Below are 9 crystals that contain hydrogen. For each one, VASP 6.6.1 calculations at the r2SCAN+D3(BJ) level give the minimum direct gap and density shown.

```
crystal,structure,minimum direct gap (eV),density (g/cm³)
H2O,Cmc2_1,6.390,1.053
H3CCl,P2_1/c,5.845,1.392
HCl,I4mm,5.955,1.583
LiH3CO3,Pna2_1,5.806,1.610
H2SO3,P1,5.992,2.186
H3CBr,P2_1/c,4.870,2.372
CaGeH6,R-3,2.582,2.504
H2Se,P4_2nm,4.131,2.700
TeH3CCl3,P2_1/c,3.413,2.800
```

The density and the minimum direct gap mostly move in opposite directions: where the density is higher, the minimum direct gap is usually smaller. H2SO3 and H3CCl go against the tendency. The density of H2SO3 is higher (2.186 g/cm³, compared with 1.392 g/cm³), and still its minimum direct gap is larger: 5.992 eV compared with 5.845 eV. TeH3CCl3 has the highest density in the table, 2.800 g/cm³, and H2O has the lowest, 1.053 g/cm³.